Crystals of space group Immm and their density and formation energy

I ran PET-MAD-S 1.6 calculations in UPET for 10 crystals of space group Immm. The table gives their density and formation energy.

```
crystal,density (g/cm³),formation energy (eV/atom)
Hf2NbCN2,11.7,-1.505
AgRu3,11.5,0.571
Hf3Ti4N7,9.3,-1.949
MgZr2TiBi2,8.2,-0.237
TiTaSi2,7.9,-0.382
Y2InN3,6.6,-1.327
Sc2Ga2InN5,6.3,-0.897
GaIn2Se3,6.2,-0.493
Ti2NbCN2,6.2,-1.493
TiNbSi2,5.4,-0.430
```

In this set, the formation energy doesn't follow the density in any clear direction. Hf2NbCN2 comes out with the highest density, 11.7 g/cm³. At the other end is TiNbSi2, with 5.4 g/cm³. One limit applies to the whole list. The calculations do not show whether the crystals can be made, and some are only on paper.